This table gives calculated mean nearest-neighbour distance and density for 7 crystals of space group P-4m2. The calculations used LDA and were run in GPAW 26.7.0.

\begin{tabular}{lrr}
\hline
crystal & mean nearest-neighbour distance (Å) & density (g/cm³) \\
\hline
Ga2SbN & 2.18 & 6.214 \\
In2SbN & 2.35 & 6.668 \\
ZnGeAs2 & 2.40 & 5.499 \\
ZrTiS4 & 2.45 & 4.039 \\
Ga2FeWGe2 & 2.50 & 9.498 \\
Cd2TeS & 2.58 & 5.714 \\
MgHgTe2 & 2.76 & 6.098 \\
\hline
\end{tabular}

Of the crystals listed, MgHgTe2 has the largest mean nearest-neighbour distance, at 2.76 Å, and Ga2SbN has the smallest, at 2.18 Å. A trend linking the density to the mean nearest-neighbour distance cannot be discerned among these values. With almost equal density values of 6.214 g/cm³ and 6.098 g/cm³, Ga2SbN and MgHgTe2 nevertheless show distinctly different mean nearest-neighbour distance values, 2.18 Å and 2.76 Å.

Measured volumes are usually a little larger than those from LDA, so its densities are slightly too high.